A table of elastic constant C13, bulk modulus and elastic constant C11 for crystals that contain cadmium

Here are the elastic constant C13, bulk modulus and elastic constant C11 I calculated for 9 crystals that contain cadmium, using PET-OMat-S+D3(BJ) as implemented in UPET.

```
crystal     structure  C13 (GPa)  bulk modulus (GPa)  C11 (GPa)
RbCdP          P4/nmm       16.5               29.31      63.52
Cd3Te2Se         P3m1       29.2               42.38      63.89
MgCdSn2As4        I-4       42.6               50.98      67.50
MgCdSe2           R3m       35.3               49.63      73.74
Cd3HgSe3S         R3m       37.5               51.28      75.33
MgZn2CdSe4       P3m1       37.0               54.77      80.64
Zn3CdSe2S2       P3m1       40.9               63.25      94.38
Cd6SeS5         P-62m       52.0               73.21     100.42
Zn3CdSeS3         R3m       41.8               67.78     111.43
```

Cd6SeS5 comes out with the highest bulk modulus in the table (73.21 GPa), and RbCdP with the lowest bulk modulus (29.31 GPa). The bulk modulus follows the elastic constant C11 fairly well, in the sense that crystals whose elastic constant C11 is higher mostly have a higher bulk modulus too. MgCdSe2 and MgCdSn2As4 go against the trend. With an elastic constant C11 of 73.74 GPa, MgCdSe2 lies above MgCdSn2As4 at 67.50 GPa, while its bulk modulus is lower, at 49.63 GPa against 50.98 GPa.